For 9 point defects in crystals that contain silver I computed the maximum atomic spin moment, distance to the site's neighbours and substitution energy using PBEsol as implemented in the unnamed plane-wave code. The values are collected below.

| crystal | crystal structure | defect | max. spin moment of an atom (μB) | mean distance to neighbours (Å) | substitution energy (eV) |
|---|---|---|---|---|---|
| InAgO2 | R-3m | Hg-doped, cell of 28 atoms | 0.1 | 2.332 | 4.14 |
| InAgSe2O8 | C2/m | N-doped, cell of 48 atoms | 0.3 | 1.689 | 4.12 |
| CsAgC2 | P4_2/mmc | As-doped, cell of 32 atoms | 0.2 | 1.734 | 1.52 |
| Al2CoAg | P4/mmm | Sn-doped, cell of 32 atoms | 0.6 | 2.574 | 1.31 |
| TiAg | P4/nmm | Mn-doped, cell of 32 atoms | 3.0 | 2.811 | 1.00 |
| Cs4AgAu3O4 | Fmm2 | Pb-doped, cell of 36 atoms | 0.0 | 2.214 | 0.71 |
| FeAg2SnS4 | Fmm2 | Ge-doped, cell of 32 atoms | 3.0 | 2.302 | 0.17 |
| CoAg | R-3m | Cd-doped, cell of 32 atoms | 1.8 | 2.711 | -0.21 |
| SmCu4Ag | F-43m | Au-doped, cell of 24 atoms | 5.5 | 2.974 | -0.61 |

- As a rule, a larger distance to the site's neighbours goes with a larger maximum atomic spin moment in this table.
- Compare Hg-doped InAgO2 with N-doped InAgSe2O8: the first has the larger distance to the site's neighbours (2.332 Å against 1.689 Å) and still the smaller maximum atomic spin moment (0.1 μB against 0.3 μB).
- I get a mean maximum atomic spin moment of 0.1 μB for the 3 crystals that contain oxygen and 2.4 μB for the remaining ones.
- Of all entries, Au-doped SmCu4Ag comes out with the largest maximum atomic spin moment (5.5 μB), while Pb-doped Cs4AgAu3O4 has the smallest (0.0 μB).

The defect energies are for neutral defects, with atoms exchanged with the pure elements.